**Volume per atom, maximum atomic spin moment and density of states near the Fermi level of crystals that contain iron**

For 12 crystals that contain iron we have calculated the volume per atom, maximum atomic spin moment and density of states near the Fermi level with PBE, using VASP 6.6.1, and the results are collected in the following table.

```
crystal              volume per atom (Å³)  max. spin moment of an atom (μB)  DOS within 0.2 eV of the Fermi level (states/eV per atom)
Fe3TeO6 (R3)                         11.4                              3.65                                                       0.73
FeNi3Pt4 (P4mm)                      13.6                              3.08                                                       1.18
FeCoPd2 (I-4m2)                      13.6                              3.00                                                       1.06
FeNi4Ru3 (R-3m)                      12.2                              2.55                                                       1.46
Mn3Fe3Sn2N2 (P-4m2)                  12.0                              2.19                                                       0.84
Fe3N (P6_322)                        10.1                              2.08                                                       0.79
ScFeGe (P-62m)                       16.0                              1.98                                                       1.02
FeCuP (P-62m)                        12.0                              1.94                                                       0.51
FeGe (NiAs type)                     13.7                              1.73                                                       0.50
Ca2ZrFeO6 (Fm-3m)                    12.0                              1.68                                                       0.35
AlFe2B2 (Cmmm)                        9.2                              1.36                                                       0.39
FeNiO3 (R-3)                          9.1                              1.30                                                       0.62
```

Of all the crystals in the table, FeNi4Ru3 has the highest density of states near the Fermi level, 1.46 states/eV per atom, and Ca2ZrFeO6 the lowest, 0.35 states/eV per atom. On the whole, the density of states near the Fermi level is higher where the maximum atomic spin moment is larger. This is a tendency, not a strict law.

The tendency does not hold for Fe3TeO6 and FeNi4Ru3. Here the crystal with the larger maximum atomic spin moment, Fe3TeO6 (3.65 μB against 2.55 μB), has the lower density of states near the Fermi level: 0.73 states/eV per atom against 1.46 states/eV per atom. It is useful to split the table. The 3 crystals that contain nickel average 1.09 states/eV per atom in density of states near the Fermi level, while the others average 0.69 states/eV per atom.

Calculations with PBE usually give slightly larger volumes than measurement, and therefore slightly lower densities.